The table lists shear modulus, Debye temperature, Poisson's ratio and volume per atom for 10 crystals of four elements, calculated with PET-OMat-S in UPET.

\begin{tabular}{lrrrrr}
\hline
crystal & structure & shear modulus (GPa) & elastic Debye temperature (K) & Poisson's ratio & volume per atom (Å³) \\
\hline
Li2Zn2AsP & R3m & 49.8 & 444 & 0.171 & 16.8 \\
Al5GaAsP5 & Pmm2 & 46.0 & 482 & 0.255 & 21.3 \\
ScAl2InN4 & Ama2 & 74.6 & 587 & 0.290 & 12.9 \\
Ga3InAs2N2 & Fmm2 & 41.6 & 341 & 0.291 & 18.3 \\
Fe6NiPtB8 & C2 & 119.2 & 617 & 0.292 & 8.4 \\
Mg2Zn5CdTe8 & R3m & 17.0 & 195 & 0.310 & 31.6 \\
ZnCd3Te2Se2 & P3m1 & 15.9 & 182 & 0.326 & 31.4 \\
Mg3ZnCd2Te6 & P31m & 13.6 & 178 & 0.329 & 34.2 \\
Mg3Zn2Cd3Se8 & Pm & 17.9 & 222 & 0.329 & 27.1 \\
Co2NiRuSi8 & Cm & 39.3 & 391 & 0.383 & 13.6 \\
\hline
\end{tabular}

A higher shear modulus generally goes with a lower Poisson's ratio here, though not in every case. An exception: Fe6NiPtB8 has a higher shear modulus than Al5GaAsP5 (119.2 GPa against 46.0 GPa), yet its Poisson's ratio is higher (0.292 against 0.255).